For 8 crystals that contain molybdenum, the volume per atom and minimum optical phonon frequency were calculated with EAM. The program used was LAMMPS. The table below shows the results.

| crystal | structure | volume per atom (Å³) | min. optical phonon at Γ (cm⁻¹) |
|---|---|---|---|
| TaW2Mo3 | Pm | 16.06 | 97 |
| TiMo3 | Immm | 16.01 | 156 |
| WMo2 | Fmmm | 15.76 | 124 |
| W4Mo | R-3m | 15.88 | 144 |
| W2Mo | Fmmm | 15.84 | 116 |
| Ni6WMo | P-6m2 | 11.81 | −93 |
| TaW2Mo2 | Fmm2 | 16.12 | 71 |
| WMo3 | Cmmm | 15.73 | 100 |

In this table, the minimum optical phonon frequency and the volume per atom show no clear relation.

Negative values in the phonon table are the usual way of writing imaginary frequencies. Their presence means the structure, as given, is not a stable one.